# Crystals of three elements: volume per atom and band gap

The table below lists volume per atom and band gap for 10 crystals of three elements, all calculated with PW91 in SIESTA 5.4.2. PW91 usually gives volumes slightly larger than measured, so the densities come out slightly too low.

```json
[
  {"crystal": "TaInO4", "structure": "P2/c", "volume per atom (Å³)": 12.565, "band gap (eV)": 3.35},
  {"crystal": "NaNbO3", "structure": "R3m", "volume per atom (Å³)": 12.732, "band gap (eV)": 2.17},
  {"crystal": "TiRuO3", "structure": "R3c", "volume per atom (Å³)": 10.435, "band gap (eV)": 0.45},
  {"crystal": "HgPdP4", "structure": "Pc", "volume per atom (Å³)": 19.053, "band gap (eV)": 0.24},
  {"crystal": "VAlO4", "structure": "Cmmm", "volume per atom (Å³)": 9.557, "band gap (eV)": 0.20},
  {"crystal": "SiSn2C5", "structure": "R3m", "volume per atom (Å³)": 12.853, "band gap (eV)": 0.00},
  {"crystal": "Ca3GeP", "structure": "Pm-3m", "volume per atom (Å³)": 31.110, "band gap (eV)": 0.00},
  {"crystal": "LuGaIn2", "structure": "P4/mmm", "volume per atom (Å³)": 22.714, "band gap (eV)": 0.00},
  {"crystal": "Zr2SnC", "structure": "P6_3/mmc", "volume per atom (Å³)": 18.285, "band gap (eV)": 0.00},
  {"crystal": "LaPd2As2", "structure": "P4/mmm", "volume per atom (Å³)": 20.440, "band gap (eV)": 0.00}
]
```

The 4 crystals that contain oxygen have a mean band gap of 1.54 eV, the others one of 0.04 eV. There is a tendency for band gap and volume per atom to move in opposite directions: where the band gap is larger, the volume per atom is usually smaller. Compare NaNbO3 with VAlO4: NaNbO3 has the larger band gap, 2.17 eV against 0.20 eV, while its volume per atom of 12.732 Å³ is larger than the 9.557 Å³ of VAlO4.